### Calculated elastic constant C11, bulk modulus and volume per atom of crystals that contain aluminium

The following table gives calculated values of the elastic constant C11, bulk modulus and volume per atom for 9 crystals that contain aluminium. All calculations were carried out with PBEsol in the unnamed plane-wave code.

```
crystal   structure  C11 (GPa)  bulk modulus (GPa)  volume per atom (Å³)
AlCu2        I4/mmm        160                 146                12.230
Al6CuW       P4/mmm        160                 120                14.851
Ti6AlNi        Pm-3        211                 129                15.259
MnAlFe2     Heusler        351                 223                10.977
AlNiRu         P3m1        354                 213                12.603
Ti2Al3C4   P6_3/mmc        416                 203                10.637
InAlN2       P4/mmm        422                 212                10.714
Ta2Al3C4   P6_3/mmc        447                 225                11.054
TaAlC2       P4/mmm        533                 272                10.360
```

Among the crystals of the table, Ti6AlNi had the largest volume per atom, at 15.259 Å³, and TaAlC2 the smallest, at 10.360 Å³. Where the elastic constant C11 was higher, the volume per atom was mostly smaller. This did not hold for Ta2Al3C4 and Ti2Al3C4. The elastic constant C11 of Ta2Al3C4 was higher (447 GPa against 416 GPa), while its volume per atom was larger (11.054 Å³ against 10.637 Å³). Crystals that contain carbon, of which there were 3, had a mean volume per atom of 10.684 Å³, compared with 12.772 Å³ for all others.